The table lists the surface energy and work function of 17 films that contain scandium, as calculated with PBE in VASP.

```
crystal          crystal structure    film  surface energy (J/m²)  work function (eV)
ScAuGe(100)                 P4/nmm   7.1 Å                   0.79               3.745
ScInN2(110)                 P4/mmm   6.9 Å                   0.88               3.868
NaScPd2(110)                P4/mmm   6.8 Å                   0.88               3.469
NaY2ScS4(010)                 C2/m   9.7 Å                   0.93               2.587
ScGe(010)                     Cmcm  15.2 Å                   0.99               2.829
Sc4GaIn(11-20)               P-6m2   5.0 Å                   1.10               3.460
ScAg(110)                CsCl type  12.2 Å                   1.10               3.598
ScTaGa2Si2(100)                 C2   4.5 Å                   1.16               4.174
Sc2Pt(001)                    Pnma   8.3 Å                   1.26               3.087
ScVGe2(100)                 Pmn2_1   3.7 Å                   1.27               4.138
ScVSi2(100)                 Pmn2_1   7.2 Å                   1.69               3.899
ScPt3(111)              Cu3Au type   6.9 Å                   1.75               4.867
ScHfRu2(110)                P4/mmm   9.1 Å                   2.20               4.185
Sc2InN3(10-10)               P-3m1   5.6 Å                   2.56               2.880
Y2Sc2InN5(100)                C2/m   9.6 Å                   2.59               3.078
ScAl3Ga2N6(010)               C2/m   4.5 Å                   2.77               4.706
Sc4AlN5(100)                  C2/m   9.1 Å                   3.30               3.365
```

Among the crystals listed, ScPt3(111) has the largest work function, at 4.867 eV, and NaY2ScS4(010) the smallest, at 2.587 eV. No systematic connection is found between the surface energy and the work function of the crystals listed. A mean work function of 4.113 eV is found for the 3 crystals that contain gallium, compared with 3.542 eV for the remainder. The work function is 3.087 eV for Sc2Pt(001) and 4.138 eV for ScVGe2(100), a clear difference, even though the surface energy is almost the same (1.26 J/m² and 1.27 J/m²).